Formation energies across crystals of space group P-62m that contain tellurium

For 6 crystals of space group P-62m that contain tellurium we calculated the formation energies with r2SCAN in GPAW, and the table collects those values. The mean atomic mass is set by the formula alone, and the calculations don't enter into it.

```
crystal    formation energy (eV/atom)  mean atomic mass (u)
V3Ag2TeS6                      -0.852                  57.4
K5NaTe3                        -1.039                  66.8
V3Au2TeS6                      -0.792                  72.2
Zr6VTe2                        -0.507                  94.8
Zr6FeTe2                       -0.552                  95.4
Zr6GaTe2                       -0.706                  96.9
```

The formation energy spans from -1.039 eV/atom for K5NaTe3 up to -0.507 eV/atom for Zr6VTe2. If you sort by formation energy, you'll see that the mean atomic mass mostly goes up along with it, so a higher formation energy tends to come with a higher mean atomic mass. If you compare Zr6VTe2 with Zr6GaTe2, it goes against the trend. Zr6VTe2 has the higher formation energy (-0.507 eV/atom against -0.706 eV/atom), and still its mean atomic mass (94.8 u) is lower than that of Zr6GaTe2 (96.9 u). For the formation energy, the 3 crystals that contain zirconium give a mean of -0.588 eV/atom, and all the others a mean of -0.894 eV/atom.